# Work function and density of states near the Fermi level of films with (0001) faces that contain cobalt

Each row is one of 6 films with (0001) faces that contain cobalt. The columns give the work function and density of states near the Fermi level. These are calculated values (LDA, GPAW 26.7.0). The structures used here come from an earlier relaxation with PBEsol, which is another method.

```
crystal       crystal structure                     film  work function (eV)  DOS within 0.2 eV of the Fermi level (states/eV per atom)
FeCo2(0001)                   –  12 Å, Co at the surface                 5.4                                                      1.613
CoNiPt(0001)                  –  12 Å, Pt at the surface                 5.6                                                      1.149
CoNi2(0001)                   –  12 Å, Ni at the surface                 5.3                                                      1.319
TaCo3(0001)                R-3m                    4.1 Å                 5.1                                                      1.800
FeCoPt(0001)                  –  12 Å, Pt at the surface                 5.4                                                      1.037
Co(0001)                    hcp                    7.9 Å                 4.2                                                      0.933
```

Density of states near the Fermi level and work function seem unrelated in this set of crystals. Neither follows the other in a clear way. Of all crystals in the table, CoNiPt(0001) has the largest work function (5.6 eV). Co(0001) has the smallest work function (4.2 eV).